The table below holds calculated values of volume per atom, density and net spin moment per atom for 6 crystals of space group R-3m. All of them come from LDA runs in CP2K.

```
crystal   volume per atom (Å³)  density (g/cm³)  net moment per atom (μB)
NaVSe2                    19.7              4.9                      0.50
MnCdSe2                   20.1              6.7                      0.00
NiI2                      27.4              6.3                      0.63
MnBi2Te4                  30.1              7.8                      0.71
MnSe                      18.1              6.2                      0.00
NaTiSe2                   19.6              4.9                      0.00
```

The mean density is 6.9 g/cm³ for the 3 crystals that contain manganese and 5.4 g/cm³ for all others. In most pairs of crystals, the one with the higher density also has the larger volume per atom. Compare MnSe with NaVSe2: MnSe has the higher density (6.2 g/cm³ versus 4.9 g/cm³) but the smaller volume per atom (18.1 Å³ versus 19.7 Å³). The relation we use is simple: density equals mean atomic mass over volume per atom. In units of u and Å³, a factor of 1.6605 turns this into g/cm³.